## Computed values for crystals that contain fluorine: volume per atom, bulk modulus and shear modulus

The table lists the volume per atom, bulk modulus and shear modulus of 11 crystals that contain fluorine. The values were calculated with SevenNet-l3i5 in SevenNet.

| crystal | structure | volume per atom (Å³) | bulk modulus (GPa) | shear modulus (GPa) |
|---|---|---|---|---|
| SrHfO2F2 | R3m | 13.6 | 120 | 48.8 |
| MgZnF4 | Cmmm | 11.8 | 94 | 40.3 |
| Mg2FeNiF8 | Immm | 11.7 | 101 | 39.0 |
| NaLi2F3 | I4/mmm | 10.3 | 54 | 32.5 |
| CaCdF4 | Cmmm | 16.2 | 70 | 21.8 |
| KCuF2 | P4/mmm | 15.9 | 43 | 16.1 |
| Ba3SrCl4F4 | I4mm | 23.4 | 39 | 15.9 |
| CsPbIF2 | P4/mmm | 33.0 | 25 | 11.5 |
| Cs4KF5 | C2/m | 27.0 | 20 | 11.1 |
| InBiF4 | Cmmm | 21.7 | 13 | 6.5 |
| Cs4PtRuF12 | P-3m1 | 20.1 | 17 | 6.3 |

Most crystals with a larger volume per atom show a lower shear modulus. Compare SrHfO2F2 and NaLi2F3. The volume per atom is 13.6 Å³ for SrHfO2F2 and 10.3 Å³ for NaLi2F3. The shear modulus is 48.8 GPa for SrHfO2F2 and 32.5 GPa for NaLi2F3. So SrHfO2F2 has the larger volume per atom but the higher shear modulus.

Averaged over the 3 crystals that contain caesium, the volume per atom is 26.7 Å³. Averaged over the others, it is 15.6 Å³. CsPbIF2 has the largest volume per atom in the table (33.0 Å³). The smallest belongs to NaLi2F3 (10.3 Å³).